Calculations with MACE-MPA-0+D3(BJ) in MACE provide the density, formation energy and volume per atom of 11 crystals of four elements, which are set out in the table below. It should be kept in mind that the mean atomic mass is determined by the formula and is not an outcome of the calculations.

| crystal | density (g/cm³) | formation energy (eV/atom) | volume per atom (Å³) | mean atomic mass (u) |
|---|---|---|---|---|
| Lu2YGaO6 (P-6m2) | 7.50 | -3.3357 | 13.4 | 60.5 |
| BaHfAl2O6 (R32) | 7.03 | -3.1031 | 11.0 | 46.6 |
| Ba2YbSbO6 (Fm-3m) | 7.21 | -2.6585 | 15.3 | 66.5 |
| Zr2TiPb3O9 (P3m1) | 7.78 | -2.5876 | 14.2 | 66.4 |
| Mg2GeSnO6 (C2/m) | 5.51 | -2.2267 | 10.1 | 33.6 |
| Nb2PbBi2O9 (I4/mmm) | 8.20 | -2.1115 | 13.8 | 68.2 |
| HfSnSe2S2 (Cm) | 6.13 | -0.9982 | 23.4 | 86.5 |
| Ca3Ag3AsP2 (P-6) | 5.41 | -0.8062 | 19.8 | 64.5 |
| GaInCdSe4 (I-4) | 5.38 | -0.6059 | 27.0 | 87.5 |
| Ga4InAs2P3 (R3m) | 4.73 | -0.3008 | 22.3 | 63.6 |
| Hg2GeSnP4 (I-4) | 6.31 | 0.0525 | 23.6 | 89.6 |

Within this set, GaInCdSe4 has the largest volume per atom, at 27.0 Å³, whereas Mg2GeSnO6 has the smallest volume per atom, at 10.1 Å³. There is a general tendency for the volume per atom to increase along with the mean atomic mass: a higher mean atomic mass usually goes together with a larger volume per atom.

Nb2PbBi2O9 runs against this tendency: its mean atomic mass of 68.2 u is higher than that of Ga4InAs2P3 (63.6 u), yet its volume per atom, 13.8 Å³, is smaller than the 22.3 Å³ found for Ga4InAs2P3. The mean volume per atom is 13.0 Å³ among the 6 crystals that contain oxygen and 23.2 Å³ among those that do not.